**Calculated outward shift of the neighbours, density of states near the Fermi level and maximum shift of a host atom of point defects in crystals that contain germanium**

Calculated outward shift of the neighbours, density of states near the Fermi level and maximum shift of a host atom for 9 point defects in crystals that contain germanium are given in the table. The calculations used r2SCAN as implemented in the unnamed code.

| crystal | crystal structure | defect | mean outward shift of neighbours (Å) | DOS within 0.4 eV of the Fermi level (states/eV per atom) | max. shift of a host atom (Å) |
|---|---|---|---|---|---|
| Ge2Sn | P3m1 | Sn vacancy (site 2 of 2), cell of 23 atoms | -0.75 | 0.22 | 2.4 |
| SiGe2Pb | Pmn2_1 | Ge vacancy (next to 1 Pb and 3 Si), cell of 31 atoms | -0.45 | 0.25 | 2.1 |
| SiGe | P3m1 | Ge vacancy (next to 4 Ge), cell of 53 atoms | -0.20 | 0.08 | 0.3 |
| Pt8Si5Ge3 | Pm | Pt vacancy (site 1 of 6), cell of 31 atoms | -0.09 | 0.26 | 0.3 |
| Sc4Co7Ge6 | Im-3m | Sc vacancy, cell of 33 atoms | -0.07 | 0.65 | 0.1 |
| W3Si5Ge | Fmm2 | Si vacancy (next to 1 Ge, 4 Si and 5 W), cell of 26 atoms | 0.00 | 0.32 | 0.1 |
| ThRu2Ge2 | I4/mmm | Ru-on-Th antisite, cell of 25 atoms | 0.01 | 0.47 | 0.2 |
| PdGe | Pnma | Ge-on-Pd antisite, cell of 32 atoms | 0.06 | 0.32 | 0.2 |
| SiGe2C | P3m1 | Ge-on-Si antisite (next to 4 C), cell of 32 atoms | 0.10 | 0.12 | 0.1 |

There is a general tendency for the outward shift of the neighbours to be smaller in crystals whose maximum shift of a host atom is larger, with some departures. Compare the Ge-on-Pd antisite in PdGe with the Sc vacancy in Sc4Co7Ge6. The maximum shift of a host atom is 0.2 Å for the Ge-on-Pd antisite in PdGe and 0.1 Å for the Sc vacancy in Sc4Co7Ge6, so it is larger for the Ge-on-Pd antisite in PdGe, yet the outward shift of the neighbours of the Ge-on-Pd antisite in PdGe, 0.06 Å, is larger than the -0.07 Å of the Sc vacancy in Sc4Co7Ge6.